### Formation energy, volume per atom and density for a set of crystals of space group R3m that contain antimony

Below are calculated values of formation energy, volume per atom and density for 6 crystals of space group R3m that contain antimony. The calculations used LDA in the unnamed code.

```
crystal      formation energy (eV/atom)  volume per atom (Å³)  density (g/cm³)
AlGa4In3Sb8                       -0.08                  30.0              5.6
Al3InSb4                          -0.12                  29.7              4.8
Ga3InSb4                          -0.10                  29.1              5.8
GaInSbAs                          -0.09                  27.7              5.7
GaIn3SbP3                         -0.16                  25.3              5.2
Ga3InSbP3                         -0.23                  22.7              4.9
```

Sorting by volume per atom roughly sorts by formation energy in the same direction. The match is not exact. Al3InSb4 has a larger volume per atom than GaInSbAs, at 29.7 Å³ against 27.7 Å³. Yet its formation energy is lower, at -0.12 eV/atom against -0.09 eV/atom. AlGa4In3Sb8 has the largest volume per atom in the table, at 30.0 Å³. Ga3InSbP3 has the smallest, at 22.7 Å³.